Shear modulus and formation energy of crystals that contain lanthanum

So we have 6 crystals that contain lanthanum. For each, the table shows the shear modulus and formation energy, calculated with LDA. The code was VASP.

```
crystal     structure  shear modulus (GPa)  formation energy (eV/atom)
LaSc3B          Pm-3m                 27.0                      -0.010
LaSc3      Cu3Au type                 14.3                       0.088
NaLaTi2O6        Pmm2                102.8                      -3.456
LaLuO3           P3m1                 36.4                      -3.889
La3Y       Cu3Au type                 20.9                       0.007
LaGe3      Cu3Au type                 47.6                      -0.510
```

For the formation energy, the two ends are LaSc3 at 0.088 eV/atom and LaLuO3 at -3.889 eV/atom. Now compare the shear modulus with the formation energy. A higher shear modulus mostly comes with a lower formation energy. Here's an exception. The shear modulus of NaLaTi2O6, 102.8 GPa, is higher than the 36.4 GPa of LaLuO3. Even so, the formation energy of NaLaTi2O6 is higher: -3.456 eV/atom, where LaLuO3 has -3.889 eV/atom.